**Lithium interstitials: maximum gap near the Fermi level and maximum shift of a host atom**

The table lists maximum gap near the Fermi level and maximum shift of a host atom for 6 lithium interstitials. All values were calculated with PBEsol in VASP.

| crystal | crystal structure | defect | max. gap near the Fermi level (eV) | max. shift of a host atom (Å) |
|---|---|---|---|---|
| GeO2 | P3_221 | Li interstitial, cell of 28 atoms | 3.10 | 0.2 |
| SiO2 | P3_121 | Li interstitial, cell of 28 atoms | 5.46 | 0.2 |
| BeSe | zinc blende | Li interstitial, cell of 33 atoms | 2.40 | 0.1 |
| Al2O3 | R-3c | Li interstitial, cell of 41 atoms | 6.01 | 0.2 |
| SiC | P6_3mc | Li interstitial, cell of 49 atoms | 1.73 | 0.1 |
| Si | P6_3/mmc | Li interstitial, cell of 49 atoms | 0.27 | 0.1 |

As a rule, a larger maximum shift of a host atom goes with a larger maximum gap near the Fermi level. Some crystals may not follow it. Of all the crystals here, the Li interstitial in Al2O3 has the largest maximum gap near the Fermi level. Its value is 6.01 eV. The smallest maximum gap near the Fermi level is that of the Li interstitial in Si, 0.27 eV.